Computed band gaps across crystals that contain silver

For 13 crystals that contain silver, the band gaps were calculated with B3LYP, using VASP, and the results are collected in the table. All calculations start from structures that were relaxed earlier with r2SCAN. The mean atomic mass in the table is not a calculated result but follows directly from the formula.

```
crystal              band gap (eV)  mean atomic mass (u)
ZnAg2GeTe4 (I-4)             1.095                   108
Ag5I4F (I4/mmm)              1.660                   107
ZnAg2GeTe2Se2 (P1)           1.284                    96
CuAgSb2Se4 (Pmn2_1)          1.612                    91
Ag5Br4F (I4/mmm)             1.742                    88
KAg3Se2 (C2/m)               1.166                    87
Ga2CuAgSe4 (I-4)             1.584                    78
Ag5Cl4F (I4/mmm)             2.143                    70
LaAgO2 (R-3m)                4.713                    70
AgGaS2 (I-42d)               2.534                    60
LaScAg2O4 (P2/m)             4.250                    58
AlAgS2 (I-42d)               3.542                    50
Ag4SeSO8 (F222)              2.712                    48
```

The band gap and the mean atomic mass move mostly in opposite directions: a larger band gap usually goes with a lower mean atomic mass. The tendency does not hold for Ag5I4F compared with KAg3Se2. With 1.660 eV its band gap is larger than the 1.166 eV of KAg3Se2, while its mean atomic mass of 107 u is higher than 87 u. For the 3 crystals that contain oxygen, the band gap averages 3.892 eV. The others average 1.836 eV. No crystal here exceeds LaAgO2 in band gap, which reaches 4.713 eV, and none falls below ZnAg2GeTe4, which comes to 1.095 eV. For Ag5Cl4F 2.143 eV, Ag5Br4F 1.742 eV, Ag5I4F 1.660 eV, each step down the group brings a decrease in band gap.

Not all of the crystals here are known to be makeable. Some exist only on paper, and the calculations do not settle the question.